## The density, volume per atom and formation energy of crystals of space group P3m1 that contain arsenic, calculated

The table gives density, volume per atom and formation energy for 11 crystals of space group P3m1 that contain arsenic, calculated with PET-OMat-S in UPET. Mean atomic mass is taken from the formula rather than calculated.

| crystal | density (g/cm³) | volume per atom (Å³) | formation energy (eV/atom) | mean atomic mass (u) |
|---|---|---|---|---|
| B3As2N | 4.8 | 11.4 | 0.17 | 32.71 |
| Al6As5N | 3.6 | 21.3 | -0.42 | 45.88 |
| Al2InAsP2 | 3.6 | 23.5 | -0.42 | 50.94 |
| MnCrAsP | 6.1 | 14.4 | -0.32 | 53.21 |
| Al6SbAs5 | 3.7 | 24.6 | -0.40 | 54.86 |
| AlB2Sb2As | 5.0 | 20.2 | 0.16 | 61.17 |
| InBAs2 | 5.5 | 21.0 | 0.26 | 68.87 |
| Ga6Sb3As2P | 5.1 | 26.3 | -0.20 | 80.37 |
| Al2BiAs | 5.0 | 28.3 | -0.11 | 84.47 |
| Al2InBiAs2 | 5.2 | 28.2 | -0.16 | 87.93 |
| CoRhBiAs | 10.4 | 17.8 | -0.07 | 111.44 |

The 3 crystals that contain bismuth have a mean density of 6.9 g/cm³. The others average 4.7 g/cm³. The tendency is for the density to be higher in crystals whose mean atomic mass is higher.

One exception: Al2BiAs has a higher mean atomic mass than MnCrAsP, 84.47 u against 53.21 u, but a lower density, 5.0 g/cm³ against 6.1 g/cm³. Volume per atom explains it. For Al2BiAs it is 28.3 Å³, for MnCrAsP only 14.4 Å³. Since density is mean atomic mass divided by this volume, Al2BiAs ends up less dense even with its heavier atoms.